We calculate the minimum direct gap and mean nearest-neighbour distance of 8 crystals of space group Pm-3m. We use SCAN and run the calculations in GPAW 26.7.0. The table below shows the results. The column of mean atomic mass needs no calculation. The formula determines it.

```
crystal,minimum direct gap (eV),mean atomic mass (u),mean nearest-neighbour distance (Å)
K3SF,3.143,34,2.701
K3TeF,3.140,53,2.832
K3SeF,2.992,43,2.744
GaAl3N4,2.456,26,2.048
Ca3ZnO4,1.719,31,2.342
Li3AuO,1.571,47,2.133
Na3AuO,1.341,56,2.453
Rb3AuO,0.302,94,2.976
```

Crystals with a higher mean atomic mass mostly have a larger mean nearest-neighbour distance as well. An exception is Li3AuO against K3SF. Its mean atomic mass is higher (47 u against 34 u), yet its mean nearest-neighbour distance is smaller (2.133 Å against 2.701 Å).